The mean nearest-neighbour distance and surface energy of 9 films that contain lithium are given below. Each value is a calculated result. The calculations used SevenNet-0 in SevenNet 0.13.0.

| crystal | crystal structure | film | mean nearest-neighbour distance (Å) | surface energy (J/m²) |
|---|---|---|---|---|
| BaLiBi(11-20) | P-6m2 | 9.7 Å | 3.03 | 0.5 |
| Li5Mg(10-10) | P-62m | 18.3 Å | 2.98 | 0.4 |
| LiScTe2(11-20) | R3m | 4.6 Å | 2.82 | 0.1 |
| Li2GaAu(110) | F-43m | 6.5 Å | 2.63 | 0.6 |
| LiCoAs(001) | P4/nmm | 6.1 Å | 2.48 | 0.3 |
| Li2GaIr(110) | F-43m | 6.3 Å | 2.47 | 0.8 |
| LiYO2(010) | P2_1/c | 15.2 Å | 1.99 | 1.2 |
| Li3Al2GaO6(100) | C2/m | 4.3 Å | 1.80 | 1.7 |
| LiAlO2(001) | P4_12_12 | 6.3 Å | 1.75 | 1.5 |

The surface energy ranges from 0.1 J/m² to 1.7 J/m². The low end is LiScTe2(11-20). The high end is Li3Al2GaO6(100). Crystals with a larger mean nearest-neighbour distance mostly have a lower surface energy. This is a tendency, not a strict rule. BaLiBi(11-20) and LiScTe2(11-20) go against this tendency. BaLiBi(11-20) has the larger mean nearest-neighbour distance, 3.03 Å against 2.82 Å. Yet its surface energy is higher, 0.5 J/m² against 0.1 J/m².